The table below lists the work function and density of states near the Fermi level of 9 films that contain cobalt, as calculated with r2SCAN+rVV10 in the unnamed code. The geometries were not relaxed with the method used here but beforehand with r2SCAN.

| crystal | crystal structure | film | work function (eV) | DOS within 0.2 eV of the Fermi level (states/eV per atom) |
|---|---|---|---|---|
| Al5Co4Ru(101) | P4/mmm | 11.2 Å | 4.12 | 0.3 |
| Fe2Co3Ge(10-10) | P-3m1 | 10.3 Å | 4.44 | 0.3 |
| FeCo8Ni3(10-10) | P-31m | 11.1 Å | 4.56 | 0.8 |
| ZrHfCo4Si4(010) | C2/m | 7.4 Å | 4.63 | 0.9 |
| FeCo4Ni4(001) | I4/mmm | 6.9 Å | 4.72 | 1.0 |
| Al5CoRu4(110) | P4/mmm | 4.2 Å | 4.76 | 0.7 |
| Ta8Co(110) | I4/mmm | 20.3 Å | 4.96 | 0.9 |
| HfCo4Ge6(001) | I-42m | 12.8 Å | 5.12 | 0.4 |
| La2CoCuO6(11-20) | R-3 | 5.5 Å | 5.39 | 0.2 |

Of all the crystals listed, FeCo4Ni4(001) has the highest density of states near the Fermi level (1.0 states/eV per atom) and La2CoCuO6(11-20) the lowest (0.2 states/eV per atom). Ordering the crystals by density of states near the Fermi level does not bring any evident order to their work function.